Using VASP 6.6.1 at the r2SCAN level, we computed the defect formation energy and density of states near the Fermi level of 13 point defects in crystals that contain gallium. The table collects these results.

```
crystal        crystal structure                                                               defect  defect formation energy (eV)  DOS within 0.4 eV of the Fermi level (states/eV per atom)
Li2Ga                       Cmcm                          Li vacancy (14-fold site), cell of 35 atoms                         0.246                                                      0.243
Ga6PN5                      P3m1                           Ga vacancy (site 6 of 6), cell of 35 atoms                         5.031                                                      0.196
ScAl2GaP4                 P4/mmm  Ga vacancy, +3% biaxial strain in the (001) plane, cell of 31 atoms                         2.235                                                      0.335
Ga4In2Sb3P3                 Pmm2                           Sb vacancy (site 2 of 2), cell of 23 atoms                         2.148                                                      0.170
SrGa2Au2                  P4/nmm                           Au vacancy (4-fold site), cell of 29 atoms                         1.136                                                      0.438
Be2AlGaIr4                  R-3m           Ir vacancy (next to 1 Al, 4 Be and 3 Ga), cell of 31 atoms                         2.067                                                      0.309
Ga3In5Ir4                  P-43m                    Ga-on-In antisite (site 3 of 3), cell of 48 atoms                        -0.622                                                      0.457
Ti5Ga4                  P6_3/mcm                          Ti vacancy (14-fold site), cell of 35 atoms                         1.669                                                      0.946
Ga5Pd                     I4/mcm                    Pd-on-Ga antisite (9-fold site), cell of 48 atoms                         0.663                                                      0.269
Al5GaAs3N3                  P3m1                            N vacancy (site 2 of 3), cell of 47 atoms                         3.638                                                      0.130
YGa2                      P6/mmm                                   Ga-on-Y antisite, cell of 24 atoms                         1.663                                                      0.389
AlGa2In3Te4S4                 Pm                     Ga-on-S antisite (site 2 of 4), cell of 28 atoms                         1.881                                                      0.218
Nb6AlGa                     Pm-3                                  Al-on-Nb antisite, cell of 32 atoms                        -0.551                                                      0.966
```

In most cases, the crystal with the higher density of states near the Fermi level has the lower defect formation energy. A counterexample is found in the Ti vacancy in Ti5Ga4 and the Li vacancy in Li2Ga: 0.946 states/eV per atom against 0.243 states/eV per atom in density of states near the Fermi level, so the Ti vacancy in Ti5Ga4 has the higher density of states near the Fermi level, but 1.669 eV against 0.246 eV in defect formation energy, so its defect formation energy is higher.

The defect energies are for neutral defects, with atoms exchanged with the pure elements.